Calculations with r2SCAN, run in the unnamed code, gave the outward shift of the neighbours and maximum atomic spin moment of 11 point defects in crystals that contain magnesium, which are listed in the table.

```
crystal,crystal structure,defect,mean outward shift of neighbours (Å),max. spin moment of an atom (μB)
MgZnO2,Pmc2_1,"Mg vacancy, cell of 31 atoms",0.27,0.36
MgS,P3m1,"Mg vacancy (site 6 of 8), cell of 63 atoms",0.22,0.41
MgZn2O3,P6_3mc,"Mg vacancy, cell of 47 atoms",0.22,0.43
MgNiO3,R-3,"Ni vacancy, cell of 39 atoms",0.16,0.69
Na6MgO4,P6_3mc,"Mg vacancy, cell of 43 atoms",0.13,0.63
MgH2,rutile,"Mg vacancy, cell of 47 atoms",0.05,0.18
Ba3MgTaNbO9,P3m1,"Ba vacancy (site 3 of 3), cell of 29 atoms",0.03,0.39
NaMgF3,Pnma,"F vacancy (4-fold site), cell of 39 atoms",0.00,0.02
MgZnSn2O6,R3,"Zn-on-Sn antisite (site 2 of 2), cell of 40 atoms",-0.01,0.23
PrMg2,cubic Laves,"Mg-on-Pr antisite, cell of 24 atoms",-0.02,2.50
MgAl2H8,–,"Al vacancy, sheet, cell of 43 atoms",-0.49,0.69
```

The largest outward shift of the neighbours in the table was found for the Mg vacancy in MgZnO2 (0.27 Å), the smallest outward shift of the neighbours for the Al vacancy in MgAl2H8 (-0.49 Å). The values did not reveal any clear link between the maximum atomic spin moment and the outward shift of the neighbours. We compared the 6 crystals that contain oxygen with the rest: their mean outward shift of the neighbours was 0.13 Å, compared with -0.05 Å for the others.